Crystals of three elements: calculated band gap and net spin moment per atom

For 6 crystals of three elements, the table lists the band gap and net spin moment per atom as computed with HSE06. I ran all calculations in VASP. Before these calculations, I relaxed the crystal structures with a different method, r2SCAN.

| crystal | structure | band gap (eV) | net moment per atom (μB) |
|---|---|---|---|
| CrSbO4 | Cmcm | 2.65 | 0.50 |
| CsFeBr4 | P4/mmm | 1.73 | 0.00 |
| CaNi4O8 | R-3m | 1.46 | 0.15 |
| NaCrSe2 | R-3m | 1.34 | 0.75 |
| Cr4Se3S3 | R3 | 0.78 | 0.00 |
| V3MoO8 | C2/m | 0.00 | 0.42 |

I find the largest band gap for CrSbO4 and the smallest for V3MoO8, at 2.65 eV and 0.00 eV respectively. No consistent trend links the net spin moment per atom to the band gap among these crystals.